### Point defects in crystals that contain niobium: maximum atomic spin moment and gap between filled and empty levels

Unnamed-code calculations with HSE06 gave the maximum atomic spin moment and gap between filled and empty levels of the 6 point defects in crystals that contain niobium set out in the table. Before these calculations, all structures were relaxed with PBE.

| crystal | crystal structure | defect | max. spin moment of an atom (μB) | gap between filled and empty levels (eV) |
|---|---|---|---|---|
| NbFeO4 | I-4m2 | Mn-doped, cell of 48 atoms | 4.01 | 2.58 |
| NbBiO4 | Pnna | Cl-doped, cell of 48 atoms | 0.22 | 0.80 |
| TaNb2BiO10 | Amm2 | Sn-doped, cell of 28 atoms | 0.23 | 0.63 |
| Li2TaNbO6 | R3 | Hg-doped, cell of 40 atoms | 0.12 | 0.29 |
| Na2TaNbO6 | R3 | O vacancy (site 2 of 2), cell of 39 atoms | 0.16 | 0.00 |
| K2TaNbO6 | P4/mmm | K vacancy, cell of 39 atoms | 0.06 | 0.00 |

There is a general tendency in the table for a larger gap between filled and empty levels to go with a larger maximum atomic spin moment, although it does not hold for every pair. It does not hold for Cl-doped NbBiO4 against Sn-doped TaNb2BiO10: gap between filled and empty levels 0.80 eV against 0.63 eV, but maximum atomic spin moment 0.22 μB against 0.23 μB, so the maximum atomic spin moment of Cl-doped NbBiO4 is smaller.